Table of density of states near the Fermi level, mean nearest-neighbour distance and band gap for crystals that contain magnesium

Each row gives the density of states near the Fermi level, mean nearest-neighbour distance and band gap of one of 19 crystals that contain magnesium, as calculated with AM05 in VASP 6.6.1.

| crystal | structure | DOS within 0.2 eV of the Fermi level (states/eV per atom) | mean nearest-neighbour distance (Å) | band gap (eV) |
|---|---|---|---|---|
| Mg4GaRe | F-43m | 0.938 | 2.81 | 0.0 |
| MgAuSb | half-Heusler | 0.179 | 2.79 | 0.0 |
| BaMgGa3 | I-4m2 | 0.354 | 2.81 | 0.0 |
| MgInSb | half-Heusler | 0.351 | 3.04 | 0.0 |
| MgCu | CsCl type | 0.297 | 2.70 | 0.0 |
| LiMgSn | half-Heusler | 0.429 | 2.76 | 0.0 |
| MgAg | CsCl type | 0.285 | 2.85 | 0.0 |
| BaMgGe | P4/nmm | 0.110 | 3.03 | 0.0 |
| Mg3Au | P-6m2 | 0.345 | 2.87 | 0.0 |
| BaMgAl3 | I-4m2 | 0.356 | 2.88 | 0.0 |
| MgCu2SnS4 | P-3m1 | 0.574 | 2.22 | 0.0 |
| Mg3Cu3As4 | P-43m | 0.479 | 2.49 | 0.0 |
| YMg | CsCl type | 1.264 | 3.26 | 0.0 |
| MgAgSb | half-Heusler | 0.164 | 2.80 | 0.0 |
| LiMg7 | P-6m2 | 0.386 | 3.12 | 0.0 |
| Ba2MgWS6 | Fm-3m | 0.247 | 2.58 | 0.0 |
| BaMgGa | P4/nmm | 0.757 | 3.08 | 0.0 |
| Mg3Sc | Cu3Au type | 0.903 | 3.17 | 0.0 |
| MgAlNi6C2 | P4/mmm | 0.532 | 2.02 | 0.0 |

Mean nearest-neighbour distance ranges from 2.02 Å for MgAlNi6C2 to 3.26 Å for YMg. In this table, density of states near the Fermi level and mean nearest-neighbour distance show no clear relation.